The table lists Poisson's ratio, formation energy and c-axis lattice thermal conductivity at 300 K for 16 crystals that contain scandium. All values were calculated with PET-OMat-S in UPET 0.3.1.

```
crystal,structure,Poisson's ratio,formation energy (eV/atom),c-axis lattice thermal conductivity at 300 K (W/(m K))
Sc2AlN3,P-3m1,0.23,-1.67,17.3
ScAlGa2N4,P-42m,0.29,-0.96,49.3
ScAl2GaN4,R3m,0.24,-1.07,5.3
ScInN2,P3m1,0.33,-0.83,44.6
ScAl2GaN4,R-3m,0.23,-1.08,4.8
ScAl2InN4,R3m,0.25,-0.93,5.3
ScInN2,R3m,0.33,-0.81,41.3
Sc2AlGaN4,I-4,0.32,-1.26,35.1
YScAl2N4,R3m,0.24,-1.39,4.3
ScAlN2,P3m1,0.33,-1.49,30.6
ScAlN2,R-3m,0.23,-1.54,14.9
ScAl2GaN4,I-4,0.29,-1.21,35.7
YScAlN3,P3m1,0.26,-1.52,6.7
ScInN2,P-4m2,0.34,-0.81,39.0
Y2ScAlN4,R-3m,0.26,-1.56,4.0
LiScS2,R-3m,0.24,-1.78,1.9
```

In most cases, the Poisson's ratio is higher when the c-axis lattice thermal conductivity at 300 K is higher. This is a tendency, not a law. One exception is Sc2AlN3 compared with Y2ScAlN4. The c-axis lattice thermal conductivity at 300 K of Sc2AlN3 is higher (17.3 W/(m K) against 4.0 W/(m K)). Its Poisson's ratio, 0.23, is still lower than the 0.26 of Y2ScAlN4.

Of all the crystals here, ScAlGa2N4 has the highest c-axis lattice thermal conductivity at 300 K. Its value is 49.3 W/(m K). The lowest c-axis lattice thermal conductivity at 300 K is that of LiScS2, 1.9 W/(m K). Split the table in two. The 3 crystals that contain yttrium average 5.0 W/(m K) in c-axis lattice thermal conductivity at 300 K, the others 25.0 W/(m K).